Below are the formation energy, lattice parameter a and band gap of 6 crystals of space group P4/mmm that contain oxygen, as calculated using HSE06 in the unnamed code.

```
crystal    formation energy (eV/atom)  a (Å)  band gap (eV)
Ba3ZnP2O                       -1.333  4.579           1.21
CeSnO4                         -2.408  3.704           2.07
Ba2TiRuO6                      -2.531  3.970           0.00
SrSc2TiO6                      -2.572  3.918           0.92
Ba2NbGaO6                      -2.718  4.015           2.08
SrSc2HfO6                      -2.959  3.925           2.97
```

In this table there is no clear relationship between lattice parameter a and formation energy. For the 3 entries that contain barium, the mean lattice parameter a is 4.188 Å. The remaining entries have a mean of 3.849 Å. At the top of the range for lattice parameter a is Ba3ZnP2O, with 4.579 Å. At the bottom is CeSnO4, with 3.704 Å. It should be borne in mind that some of these crystals exist only on paper, and the calculations do not establish whether all of them can be made.